## A comparison of outward shift of the neighbours, density of states near the Fermi level and maximum shift of a host atom across point defects in crystals that contain tellurium

The table below collects the outward shift of the neighbours, density of states near the Fermi level and maximum shift of a host atom of 7 point defects in crystals that contain tellurium, all of which were calculated with rev-vdW-DF2 in Quantum ESPRESSO 7.5.

```
crystal     crystal structure                                                                         defect  mean outward shift of neighbours (Å)  DOS within 0.4 eV of the Fermi level (states/eV per atom)  max. shift of a host atom (Å)
HfMoTeSe3                P3m1                                            Se-on-Hf antisite, cell of 24 atoms                                 0.111                                                       0.29                           0.16
TaMoTe2Se2               P3m1                             Te-on-Se antisite (next to 3 Mo), cell of 24 atoms                                 0.053                                                       0.48                           0.09
TiMoTe2Se2              P-6m2                                                   Mo vacancy, cell of 23 atoms                                 0.027                                                       0.88                           0.05
GaGe2SbTe5               P3m1                                    Te vacancy (next to 6 Ge), cell of 35 atoms                                 0.022                                                       0.34                           0.20
TiMoTe4                 P-6m2  Mo-on-Ti antisite, +1.5% biaxial strain in the (0001) plane, cell of 24 atoms                                -0.018                                                       0.45                           0.02
NbMoTeSe3                P3m1                                            Mo-on-Nb antisite, cell of 24 atoms                                -0.047                                                       0.41                           0.10
NbMoTe2Se2              P-6m2                                                   Mo vacancy, cell of 23 atoms                                -0.072                                                       0.67                           0.08
```

Within this set, the Te vacancy in GaGe2SbTe5 has the largest maximum shift of a host atom, at 0.20 Å, whereas the Mo-on-Ti antisite in TiMoTe4 has the smallest maximum shift of a host atom, at 0.02 Å. As a rough tendency, rather than a strict rule, the maximum shift of a host atom is smaller for those crystals whose density of states near the Fermi level is higher. The comparison between the Mo vacancy in NbMoTe2Se2 and the Mo-on-Ti antisite in TiMoTe4 does not fit this picture. The density of states near the Fermi level of the Mo vacancy in NbMoTe2Se2 is 0.67 states/eV per atom, higher than the 0.45 states/eV per atom of the Mo-on-Ti antisite in TiMoTe4, but the maximum shift of a host atom of the Mo vacancy in NbMoTe2Se2 is larger, at 0.08 Å compared with 0.02 Å.